## Computed band gaps for crystals of space group P4/mmm that contain oxygen

Using SIESTA at the PBEsol level, I obtained the band gaps of 9 crystals of space group P4/mmm that contain oxygen, as listed below. I did not relax the structures again, as this had been done beforehand with PBE. The mean atomic mass is not a result of my calculations. It follows directly from the formula.

```
crystal,band gap (eV),mean atomic mass (u)
Sr2TaSbO6,0.0,57.39
Zr2AlAgO6,0.0,41.33
SrRuO3,0.0,47.34
TiSnPb2O6,1.8,67.70
LaScAl2O6,1.9,33.38
ZrSnPb2O6,2.0,72.03
HfSnPb2O6,2.1,80.76
SrHf2PbO6,3.0,74.78
BaSrHf2O6,3.5,67.79
```

In most cases, the crystal with the larger band gap also has the higher mean atomic mass. The tendency does not hold for LaScAl2O6 and Sr2TaSbO6: although the band gap of LaScAl2O6 (1.9 eV) is larger than that of Sr2TaSbO6 (0.0 eV), the mean atomic mass of LaScAl2O6 (33.38 u) is lower than that of Sr2TaSbO6 (57.39 u). The same happens for BaSrHf2O6 and HfSnPb2O6. Of the two, BaSrHf2O6 has the larger band gap (3.5 eV, compared with 2.1 eV for HfSnPb2O6), and still its mean atomic mass, 67.79 u, is lower than the 80.76 u I get for HfSnPb2O6. Down the group, the band gap grows at every step: TiSnPb2O6 1.8 eV, ZrSnPb2O6 2.0 eV, HfSnPb2O6 2.1 eV. Averaged over the 3 crystals that contain hafnium, the band gap is 2.9 eV. The remaining crystals average 0.9 eV.